I ran r2SCAN calculations in GPAW 26.7.0 on 10 crystals of space group Cmcm to get their net spin moment per atom and formation energy. The table gives the results. The column with mean atomic mass is taken from the formula, not from any calculation.

\begin{tabular}{lrrr}
\hline
crystal & mean atomic mass (u) & net moment per atom (μB) & formation energy (eV/atom) \\
\hline
FeCo3Ge & 61 & 1.52 & -0.156 \\
Fe3NiB2 & 41 & 1.21 & -0.220 \\
MnHO2 & 22 & 1.00 & -1.582 \\
MnSO4 & 25 & 0.83 & -1.682 \\
MnSeO4 & 33 & 0.83 & -1.149 \\
VFeO4 & 28 & 0.83 & -2.119 \\
CrHO2 & 21 & 0.75 & -1.883 \\
VHO2 & 21 & 0.50 & -1.958 \\
VCrO4 & 28 & 0.50 & -2.475 \\
CrSbO4 & 40 & 0.50 & -1.694 \\
\hline
\end{tabular}

There is a tendency for the formation energy to be higher in crystals whose net spin moment per atom is larger, but it does not hold for every pair. An exception I find is VFeO4, whose net spin moment per atom (0.83 μB) is larger than that of CrSbO4 (0.50 μB) while its formation energy (-2.119 eV/atom) is lower than that of CrSbO4 (-1.694 eV/atom). Averaged over the 3 crystals that contain iron, the net spin moment per atom is 1.19 μB. For the rest it is 0.70 μB.